Calculations with LDA in SIESTA gave lattice parameter b and mean nearest-neighbour distance for 10 crystals of space group P2_1. The table collects the results. The mean atomic mass is not a calculated result. It follows from the formula.

| crystal | b (Å) | mean nearest-neighbour distance (Å) | mean atomic mass (u) |
|---|---|---|---|
| WMoGe2 | 4.92 | 2.478 | 106.26 |
| FePdAs2Se2 | 5.85 | 2.350 | 78.34 |
| CoIrSi2 | 4.57 | 2.343 | 76.83 |
| NiPdSiGe | 5.94 | 2.344 | 66.46 |
| HfNbO4 | 5.04 | 2.046 | 55.90 |
| Ga3AsPN | 5.95 | 2.103 | 54.85 |
| ScTaO4 | 5.02 | 1.997 | 48.32 |
| CoNiSi2 | 4.39 | 2.305 | 43.45 |
| ZrNbO4 | 5.09 | 2.053 | 41.35 |
| ZrTiO4 | 5.04 | 1.981 | 33.85 |

At 5.95 Å, Ga3AsPN has the largest lattice parameter b in the table. At the other end stands CoNiSi2, with 4.39 Å. In this table the mean nearest-neighbour distance and the lattice parameter b show no clear relation.